The elastic constant C12, maximum zone-centre phonon frequency without LO shift and formation energy of crystals that contain mercury

The table lists the calculated elastic constant C12, maximum zone-centre phonon frequency without LO shift and formation energy of 14 crystals that contain mercury, obtained at the SevenNet-0 level with SevenNet.

| crystal | structure | C12 (GPa) | max. phonon at Γ, no LO shift (cm⁻¹) | formation energy (eV/atom) |
|---|---|---|---|---|
| Mg5HgO6 | P-6m2 | 122.7 | 555.4 | -2.1943 |
| Zn5HgO6 | P3m1 | 99.5 | 532.2 | -1.2322 |
| CaHgSO | P6_3mc | 50.8 | 463.1 | -1.4052 |
| Mg2HgSn2S5 | I4/mmm | 48.1 | 302.1 | -0.6880 |
| Zn6Hg2SeS7 | P3m1 | 48.4 | 301.9 | -0.6026 |
| Hg2SnF6 | P-31m | 17.4 | 293.1 | -1.6499 |
| Zn3HgSe2S2 | P3m1 | 45.5 | 292.1 | -0.5857 |
| Mn5HgSe2S4 | P3m1 | 45.4 | 276.0 | -0.4072 |
| ZnCrFeHg | P4mm | 121.5 | 193.0 | 0.2862 |
| Ca2Hg3Si | R-3m | 39.1 | 183.3 | -0.2834 |
| NaCuHg | P-6m2 | 31.8 | 142.0 | 0.0563 |
| Cs2HgPbBr6 | P4/mmm | 10.7 | 133.7 | -1.2648 |
| TaHg3 | Cu3Au type | 109.2 | 122.2 | 0.4461 |
| ErHgSn | half-Heusler | 59.5 | 118.5 | -0.4306 |

Broadly, the crystals with the higher maximum zone-centre phonon frequencies without LO shift were those with the lower formation energies. A counterexample came from Zn3HgSe2S2 and Cs2HgPbBr6: with 292.1 cm⁻¹ the maximum zone-centre phonon frequency without LO shift of Zn3HgSe2S2 was higher than the 133.7 cm⁻¹ of Cs2HgPbBr6, but its formation energy of -0.5857 eV/atom was higher than -1.2648 eV/atom. The highest formation energy belonged to TaHg3 (0.4461 eV/atom), the lowest to Mg5HgO6 (-2.1943 eV/atom). Hg2SnF6 and Zn3HgSe2S2 matched closely in maximum zone-centre phonon frequency without LO shift, with 293.1 cm⁻¹ and 292.1 cm⁻¹, while their formation energies of -1.6499 eV/atom and -0.5857 eV/atom were clearly apart. The 3 crystals that contain oxygen had a mean formation energy of -1.6106 eV/atom, the rest one of -0.4658 eV/atom.